**Formation energy and mean nearest-neighbour distance of crystals of four elements**

Here are 11 crystals of four elements with their formation energy and mean nearest-neighbour distance. Every value comes from a PBEsol calculation in VASP 6.6.1.

```
crystal              formation energy (eV/atom)  mean nearest-neighbour distance (Å)
Ni3Pt3Si2Ge (I-4m2)                     −0.5035                               2.3753
ScTi2BiO6 (R3)                          −2.6619                               2.0398
Ga2InAs2P (P3m1)                        −0.2438                               2.4525
Al4NiAg2Ir (Pmm2)                       −0.4160                               2.5715
MgTi2GeO6 (R3)                          −2.6545                               1.9326
ScInSi2O7 (C2/c)                        −2.8070                               1.7202
La2MoN2O2 (P-6m2)                       −1.7524                               2.2101
LuYAl2O6 (R32)                          −3.4508                               1.9443
Ge2SnTeS2 (Imm2)                        −0.2260                               2.6757
ZrHfW2N4 (P-6m2)                        −1.1011                               2.1912
GaInHgTe4 (I-4)                         −0.2623                               2.6900
```

On the whole, the crystals with a larger mean nearest-neighbour distance are also the ones with a higher formation energy. Take ScTi2BiO6 and MgTi2GeO6: the mean nearest-neighbour distance is larger for ScTi2BiO6 (2.0398 Å against 1.9326 Å), but the formation energy is lower (−2.6619 eV/atom against −2.6545 eV/atom). Looking at mean nearest-neighbour distance, the range runs from 1.7202 Å for ScInSi2O7 up to 2.6900 Å for GaInHgTe4.